In the table, 10 crystals of three elements are given with their degree of spin polarisation near the Fermi level, density of states near the Fermi level and net spin moment per atom, which were obtained from LAK calculations in VASP. The crystal structures had been relaxed with PBE before these calculations.

```
crystal	structure	degree of spin polarisation (%)	DOS within 0.2 eV of the Fermi level (states/eV per atom)	net moment per atom (μB)
MgMnGe	P4/nmm	0.1	0.421	1.10
Nb2VN3	Immm	20.8	0.394	0.27
AlNi6Ru	P4/mmm	43.2	0.466	0.76
Ti4CrC5	R-3m	49.6	0.243	0.17
Mn2FePt	P4/mmm	55.0	0.627	2.59
Fe2CoCu	P2/m	63.2	0.633	1.88
Co2NiPd	P-6m2	74.0	0.958	1.20
TiNbO4	I-4m2	79.7	0.394	0.14
Pr2CuO4	I4/mmm	80.8	0.391	0.50
Sr2Ni2O5	P4/mmm	86.6	0.608	0.37
```

The largest net spin moment per atom in the table is found for Mn2FePt (2.59 μB), the smallest for TiNbO4 (0.14 μB). When the crystals are compared by net spin moment per atom, those with the larger values are mostly found to have a higher density of states near the Fermi level too.

This does not hold for every pair. MgMnGe has a larger net spin moment per atom than Sr2Ni2O5 (1.10 μB against 0.37 μB), but a lower density of states near the Fermi level (0.421 states/eV per atom against 0.608 states/eV per atom). The mean net spin moment per atom is 0.34 μB for the 3 crystals that contain oxygen and 1.14 μB for all others.